The table below lists the bulk modulus, elastic constant C44, lattice parameter a and longitudinal speed of sound of 11 crystals with the rock-salt structure. All values were calculated with PET-OMAD-S in UPET 0.3.1.

| crystal | bulk modulus (GPa) | C44 (GPa) | a (Å) | longitudinal speed of sound (km/s) |
|---|---|---|---|---|
| NbN | 350.4 | 127 | 4.38 | 8.2 |
| ZrN | 240.0 | 96 | 4.55 | 7.5 |
| ZrB | 135.8 | 52 | 4.87 | 6.4 |
| ZnO | 171.8 | 90 | 4.27 | 6.2 |
| TaB | 242.0 | 140 | 4.57 | 5.9 |
| SnP | 78.0 | 30 | 5.51 | 4.8 |
| ScSb | 68.0 | 22 | 5.80 | 4.5 |
| CdS | 77.1 | 32 | 5.40 | 4.5 |
| TaGe | 145.4 | 19 | 5.20 | 4.2 |
| BaS | 44.8 | 16 | 6.35 | 4.2 |
| InTe | 45.3 | 13 | 6.15 | 3.1 |

The elastic constant C44 and the longitudinal speed of sound tend to go together in this table: a higher elastic constant C44 usually comes with a higher longitudinal speed of sound. The trend does not hold for TaB and ZrN. The elastic constant C44 is 140 GPa for TaB and 96 GPa for ZrN, while the longitudinal speed of sound is 5.9 km/s and 7.5 km/s respectively, so the longitudinal speed of sound of TaB is lower. Looking at the longitudinal speed of sound column, the largest value is 8.2 km/s for NbN and the smallest is 3.1 km/s for InTe.